**Comparing distance to the site's neighbours and change in volume per atom in point defects in crystals that contain titanium**

Each row of the table is one of 12 point defects in crystals that contain titanium, and the columns give the distance to the site's neighbours and change in volume per atom. These numbers were not measured but calculated, with r2SCAN in VASP 6.6.1.

| crystal | crystal structure | defect | mean distance to neighbours (Å) | change in volume (%) |
|---|---|---|---|---|
| Ti2AlW2C3 | P3m1 | 16.7% Ge | 2.9342 | -0.3 |
| TiC | rock salt | N-doped, cell of 32 atoms | 2.1633 | -0.4 |
| TiN | rock salt | 3.7% Sc | 2.1673 | 0.6 |
| TiMo3C2N2 | P-3m1 | 12.5% O | 2.1985 | -0.2 |
| TiTaSi4 | F222 | 16.7% Sc | 2.7170 | 1.0 |
| Ti | fcc | Ta-doped, cell of 27 atoms | 2.9156 | 0.2 |
| TiPN3 | Amm2 | Sb-doped, cell of 30 atoms | 2.0271 | 1.2 |
| ZrTi2N3 | I4/mmm | Sn-doped, cell of 30 atoms | 2.2067 | 2.1 |
| Sr2ZrTiO6 | I4/m | 16.7% N | 2.0881 | 2.1 |
| Zr3Ti5Si8 | Pm | 20% Ag | 2.7517 | 2.1 |
| Ti2CN | Pmm2 | 25% O | 2.2270 | -1.0 |
| Ti3WC2 | Ima2 | N-doped, cell of 24 atoms | 2.0993 | -0.8 |

For Sr2ZrTiO6 with 16.7% N the distance to the site's neighbours is 2.0881 Å, and for N-doped Ti3WC2 it is 2.0993 Å, which is very close. The change in volume per atom of the two is not close at all: 2.1 % compared with -0.8 %. In this table, the distance to the site's neighbours and the change in volume per atom do not seem to be related in any clear way. On average, the change in volume per atom is 2.1 % for the 3 crystals that contain zirconium and 0.0 % for all the others.